**Crystals of space group P4/mmm that contain oxygen: mean nearest-neighbour distance and band gap**

The mean nearest-neighbour distance and band gap shown here for 7 crystals of space group P4/mmm that contain oxygen were not measured but calculated, with BLYP as implemented in VASP 6.6.1. The mean atomic mass required no calculation of the crystal and was obtained from the formula alone.

```
crystal    mean nearest-neighbour distance (Å)  band gap (eV)  mean atomic mass (u)
TiGe2SnO6                                2.148          1.634                    41
Sr2TiSnO6                                2.175          2.349                    44
TiSnPb2O6                                2.189          1.989                    68
Ba2TiSnO6                                2.222          1.766                    54
SrCaZr2O6                                2.262          3.304                    41
SrZr2PbO6                                2.279          3.009                    57
BaSrZr2O6                                2.287          3.236                    50
```

Among these crystals, TiGe2SnO6 had the smallest mean nearest-neighbour distance (2.148 Å) and BaSrZr2O6 the largest (2.287 Å). Crystals with a larger band gap generally also had a larger mean nearest-neighbour distance. An exception to this tendency was Sr2TiSnO6: its band gap was larger than that of Ba2TiSnO6 (2.349 eV against 1.766 eV), yet its mean nearest-neighbour distance was smaller (2.175 Å against 2.222 Å).

With BLYP, computed band gaps typically fall below the measured values.